Crystals of two elements compared by Young's modulus, bulk modulus and mean nearest-neighbour distance

We calculated the Young's modulus, bulk modulus and mean nearest-neighbour distance of 11 crystals of two elements. The method was EAM, and the runs were done in LAMMPS.

```
crystal             Young's modulus (GPa)  bulk modulus (GPa)  mean nearest-neighbour distance (Å)
Al3Cu (Cu3Au type)                  106.2                 104                                2.802
CoCu7 (Pmmm)                        136.4                 134                                2.533
AlAu3 (Cu3Au type)                   73.8                 135                                2.884
CoCu (Pmmn)                         158.4                 135                                2.502
CoCu (P4/nmm)                       150.2                 136                                2.507
AlCu5 (C2/m)                        139.5                 144                                2.545
Ti3Mo4 (C2/m)                       206.2                 171                                2.749
Au3Pd5 (I4/mmm)                     109.5                 179                                2.800
AuMo2 (P-3m1)                       209.6                 207                                2.744
AlPt4 (I4/m)                        169.3                 253                                2.767
WMo3 (P-1)                          344.2                 292                                2.727
```

Now compare the bulk modulus with the Young's modulus. Crystals whose bulk modulus is higher mostly have a higher Young's modulus too. This is a tendency, not a strict rule. Not every pair follows this. For Au3Pd5, the bulk modulus is 179 GPa, above the 135 GPa of CoCu (Pmmn). But the Young's modulus of Au3Pd5 is 109.5 GPa, which is lower than the 158.4 GPa of CoCu (Pmmn).

WMo3 has the highest Young's modulus here, 344.2 GPa. AlAu3 has the lowest, 73.8 GPa. Group the crystals. The 3 that contain molybdenum have a mean Young's modulus of 253.3 GPa. The remaining ones have a mean of 130.4 GPa.